# Crystals of space group R3m that contain phosphorus: mean nearest-neighbour distance and formation energy

This table holds calculated mean nearest-neighbour distance and formation energy for 8 crystals of space group R3m that contain phosphorus. The method is PET-OMat-S, the program UPET. Not all of these crystals need be makeable, and calculations of this kind cannot tell. Some exist only on paper.

| crystal | mean nearest-neighbour distance (Å) | formation energy (eV/atom) |
|---|---|---|
| Li2Cd2PN | 2.36 | -0.179 |
| AlIn3As2P2 | 2.55 | -0.281 |
| In4BAs2P3 | 2.44 | 0.053 |
| In5Sb3AsP | 2.73 | -0.124 |
| Al2GaIn2P5 | 2.42 | -0.399 |
| Ga2In2As3P | 2.53 | -0.264 |
| Al2In2As3P | 2.52 | -0.338 |
| GaIn3As3P | 2.59 | -0.223 |

Here the formation energy says little about the mean nearest-neighbour distance. The formation energy is highest for In4BAs2P3 and lowest for Al2GaIn2P5, at 0.053 eV/atom and -0.399 eV/atom.